Table of maximum gap near the Fermi level and defect formation energy for point defects in crystals that contain zinc

For 20 point defects in crystals that contain zinc, I calculated the maximum gap near the Fermi level and defect formation energy with r2SCAN as implemented in the unnamed code. The results are collected in the following table.

```json
[
  {"crystal": "Zn2CdO3", "crystal structure": "P6_3mc", "defect": "O vacancy (next to 3 Cd and 1 Zn), cell of 47 atoms", "max. gap near the Fermi level (eV)": 0.5, "defect formation energy (eV)": 2.3},
  {"crystal": "MgZnSiO4", "crystal structure": "Imma", "defect": "O vacancy (next to 1 Mg, 1 Si and 2 Zn), cell of 27 atoms", "max. gap near the Fermi level (eV)": 1.8, "defect formation energy (eV)": 5.6},
  {"crystal": "ZnO", "crystal structure": "wurtzite", "defect": "O vacancy, cell of 35 atoms", "max. gap near the Fermi level (eV)": 2.0, "defect formation energy (eV)": 0.9},
  {"crystal": "ZnCdTe2", "crystal structure": "R3m", "defect": "Te interstitial, cell of 29 atoms", "max. gap near the Fermi level (eV)": 1.2, "defect formation energy (eV)": 1.7},
  {"crystal": "Mg2Zn5O7", "crystal structure": "R3m", "defect": "O vacancy (site 6 of 7), cell of 41 atoms", "max. gap near the Fermi level (eV)": 1.2, "defect formation energy (eV)": 4.7},
  {"crystal": "InGaZnO4", "crystal structure": "R3m", "defect": "F interstitial, cell of 29 atoms", "max. gap near the Fermi level (eV)": 2.0, "defect formation energy (eV)": 0.3},
  {"crystal": "Zn3CdSeS3", "crystal structure": "Cm", "defect": "Zn-on-Cd antisite, +1.6% biaxial strain in the (001) plane, cell of 32 atoms", "max. gap near the Fermi level (eV)": 2.0, "defect formation energy (eV)": -0.2},
  {"crystal": "ZnCd3Se4", "crystal structure": "P-43m", "defect": "Se vacancy, cell of 31 atoms", "max. gap near the Fermi level (eV)": 1.8, "defect formation energy (eV)": 2.9},
  {"crystal": "Mg4Zn3O7", "crystal structure": "C2/m", "defect": "O vacancy (site 4 of 4), cell of 55 atoms", "max. gap near the Fermi level (eV)": 2.5, "defect formation energy (eV)": 5.7},
  {"crystal": "MgZnCd2S4", "crystal structure": "Pm", "defect": "Cd-on-Zn antisite, cell of 32 atoms", "max. gap near the Fermi level (eV)": 2.2, "defect formation energy (eV)": 0.2},
  {"crystal": "Zn2In2CdO6", "crystal structure": "R3m", "defect": "In-on-Cd antisite, cell of 44 atoms", "max. gap near the Fermi level (eV)": 0.9, "defect formation energy (eV)": -0.8},
  {"crystal": "MgZnO2", "crystal structure": "P3m1", "defect": "O vacancy (site 1 of 6), cell of 47 atoms", "max. gap near the Fermi level (eV)": 1.2, "defect formation energy (eV)": 7.3},
  {"crystal": "ZnGa2S4", "crystal structure": "I-4", "defect": "Ga vacancy (site 2 of 2), cell of 34 atoms", "max. gap near the Fermi level (eV)": 2.4, "defect formation energy (eV)": 5.8},
  {"crystal": "Zn2CdS3", "crystal structure": "I-4m2", "defect": "O interstitial, cell of 31 atoms", "max. gap near the Fermi level (eV)": 2.0, "defect formation energy (eV)": 0.1},
  {"crystal": "MgZn2O3", "crystal structure": "P3m1", "defect": "O vacancy (site 5 of 6), cell of 35 atoms", "max. gap near the Fermi level (eV)": 1.3, "defect formation energy (eV)": 5.8},
  {"crystal": "ScZn3AlO6", "crystal structure": "R3m", "defect": "O vacancy (site 2 of 6), cell of 32 atoms", "max. gap near the Fermi level (eV)": 3.0, "defect formation energy (eV)": 4.2},
  {"crystal": "Zn5Te3S2", "crystal structure": "R3m", "defect": "H interstitial, cell of 31 atoms", "max. gap near the Fermi level (eV)": 1.0, "defect formation energy (eV)": 1.7},
  {"crystal": "Zn4TeSe2S", "crystal structure": "I-42m", "defect": "Se vacancy, cell of 31 atoms", "max. gap near the Fermi level (eV)": 2.0, "defect formation energy (eV)": 3.8},
  {"crystal": "Zn4Te2SeS", "crystal structure": "Cm", "defect": "Te-on-S antisite, cell of 32 atoms", "max. gap near the Fermi level (eV)": 1.7, "defect formation energy (eV)": 0.8},
  {"crystal": "Zn2SeS", "crystal structure": "P-4m2", "defect": "Zn-on-Se antisite, cell of 32 atoms", "max. gap near the Fermi level (eV)": 1.6, "defect formation energy (eV)": 4.1}
]
```

The O vacancy in ScZn3AlO6 has the largest maximum gap near the Fermi level in the table, at 3.0 eV, while the smallest maximum gap near the Fermi level, 0.5 eV, belongs to the O vacancy in Zn2CdO3. I could not identify a clear trend linking the defect formation energies to the maximum gaps near the Fermi level in this set. The defect formation energy of the O vacancy in Mg4Zn3O7 (5.7 eV) is close to that of the O vacancy in MgZn2O3 (5.8 eV), whereas the maximum gap near the Fermi level is 2.5 eV for the O vacancy in Mg4Zn3O7 and 1.3 eV for the O vacancy in MgZn2O3.

Defect energies refer to neutral defects, with atoms exchanged with the pure elements.